# Computed maximum shift of a host atom and defect formation energy in fluorine interstitials

The values in this table were calculated, not taken from elsewhere: maximum shift of a host atom and defect formation energy for 15 fluorine interstitials, from SevenNet-l3i5 runs in SevenNet.

| crystal | crystal structure | defect | max. shift of a host atom (Å) | defect formation energy (eV) |
|---|---|---|---|---|
| Ge | diamond | F interstitial, cell of 33 atoms | 0.055 | −2.234 |
| Si7Ge2Sn | R3m | F interstitial, cell of 31 atoms | 0.114 | −2.064 |
| GaN | wurtzite | F interstitial, cell of 37 atoms | 0.115 | 0.161 |
| Si2GeN4 | Imma | F interstitial, cell of 29 atoms | 0.117 | 0.288 |
| Al3In5Sb6P2 | Pm | F interstitial, cell of 33 atoms | 0.197 | −2.857 |
| LuY3O6 | R3 | F interstitial, cell of 31 atoms | 0.248 | −1.338 |
| Zn3Al2Ge3N8 | Cmm2 | F interstitial, cell of 33 atoms | 0.265 | −0.882 |
| AlInO3 | R3c | F interstitial, cell of 41 atoms | 0.278 | 0.878 |
| ZrHf2N4 | Pm | F interstitial, cell of 29 atoms | 0.314 | −3.169 |
| Li2Se | Immm | F interstitial, +0.5% biaxial strain in the (110) plane, cell of 25 atoms | 0.324 | −2.603 |
| Zr3Si3N8 | R3 | F interstitial, cell of 29 atoms | 0.385 | −1.998 |
| BN | zinc blende | F interstitial, cell of 55 atoms | 0.540 | 6.820 |
| Rb2IrF6 | P-3m1 | F interstitial, cell of 28 atoms | 0.991 | −0.969 |
| MgF2 | Imma | F interstitial, cell of 25 atoms | 1.143 | −0.912 |
| Y3AlN4 | P-43m | F interstitial, cell of 33 atoms | 2.161 | −4.742 |

The smallest maximum shift of a host atom belonged to the F interstitial in Ge (0.055 Å) and the largest maximum shift of a host atom to the F interstitial in Y3AlN4 (2.161 Å). In this table the defect formation energy and the maximum shift of a host atom showed no clear relation.